## Data on films that contain indium: minimum direct gap and ionisation energy

The table below gives the minimum direct gap and ionisation energy of 17 films that contain indium, calculated with PBE in VASP.

| crystal | crystal structure | film | minimum direct gap (eV) | ionisation energy (eV) |
|---|---|---|---|---|
| In2S3(10-11) | R-3c | 8.2 Å | 1.48 | 6.718 |
| AlInCu2Se4(11-20) | P-3m1 | 7.9 Å | 1.62 | 5.667 |
| ScAlIn2N4(11-20) | – | 7 Å, Al at the surface | 1.35 | 5.503 |
| AlInBAs3(11-20) | P3m1 | 3.9 Å | 1.47 | 5.407 |
| Al3InSb2P2(010) | Cm | 4.2 Å | 1.81 | 5.390 |
| AlIn2AsP2(11-20) | P3m1 | 8.3 Å | 1.40 | 5.297 |
| InCuSeS(010) | Cc | 8.1 Å | 0.65 | 5.054 |
| In3SbAs2(100) | Imm2 | 4.5 Å | 1.53 | 4.994 |
| AlIn5N6(10-10) | P31m | 5.3 Å | 0.26 | 4.966 |
| In5SbAs2P2(100) | Imm2 | 8.7 Å | 0.93 | 4.943 |
| GaInAs2(100) | C2 | 14.8 Å | 0.54 | 4.868 |
| InAs(110) | zinc blende | 13.1 Å | 0.50 | 4.847 |
| InTe(101) | I4/mcm | 11.1 Å | 0.82 | 4.649 |
| InSb(10-10) | wurtzite | 12.2 Å | 0.48 | 4.544 |
| GaIn2Sb3(100) | I-4m2 | 9.2 Å | 0.48 | 4.518 |
| In2BiSb(110) | – | 9 Å, Bi at the surface | 0.56 | 4.174 |
| YAl2InN4(11-20) | P3m1 | 5.1 Å | 0.79 | 4.158 |

Of the crystals listed, In2S3(10-11) has the highest ionisation energy (6.718 eV) and YAl2InN4(11-20) the lowest ionisation energy (4.158 eV). Where the ionisation energy is higher, the minimum direct gap is generally larger too. The tendency does not hold for AlIn5N6(10-10) and YAl2InN4(11-20). Here the crystal with the higher ionisation energy, AlIn5N6(10-10) (4.966 eV against 4.158 eV), has the smaller minimum direct gap (0.26 eV against 0.79 eV). The comparison of ScAlIn2N4(11-20) with In3SbAs2(100) gives a further exception. The ionisation energy is 5.503 eV for ScAlIn2N4(11-20) and 4.994 eV for In3SbAs2(100), so ScAlIn2N4(11-20) has the higher ionisation energy, yet its minimum direct gap of 1.35 eV is smaller than the value of 1.53 eV for In3SbAs2(100). Compare InCuSeS(010) and In3SbAs2(100): the ionisation energy differs little (5.054 eV against 4.994 eV), while the minimum direct gap differs markedly (0.65 eV against 1.53 eV).